**Calculated band gap, electron affinity and ionisation energy for films that contain selenium**

For 7 films that contain selenium I calculated the band gap, electron affinity and ionisation energy with PBE+D3(BJ), using GPAW 26.7.0, and collected the results below. Structures: relaxed earlier with r2SCAN, then used as they were.

```
crystal           crystal structure    film  band gap (eV)  electron affinity (eV)  ionisation energy (eV)
CdSe(10-10)                wurtzite   7.6 Å          1.423                   4.300                    5.72
BeSe(110)               zinc blende  20.1 Å          4.186                   1.659                    5.85
Zn2CdSeS2(11-20)               P3m1   3.9 Å          2.425                   3.571                    6.00
MgSe(11-20)                wurtzite   6.3 Å          2.809                   3.199                    6.01
TlCuSe2(110)                  I-42d   6.2 Å          0.241                   4.701                    4.94
MgCdSe2(11-20)                  R3m   8.6 Å          2.014                   4.002                    6.02
Na4SeS(101)                  P4/mmm   3.8 Å          2.192                   1.756                    3.95
```

The band gap runs from 0.241 eV for TlCuSe2(110) up to 4.186 eV for BeSe(110). There is a rough inverse trend. A larger band gap usually comes with a smaller electron affinity. Zn2CdSeS2(11-20) and Na4SeS(101) go against this. Zn2CdSeS2(11-20) has the larger band gap of the two (2.425 eV against 2.192 eV), yet its electron affinity is larger: 3.571 eV against 1.756 eV.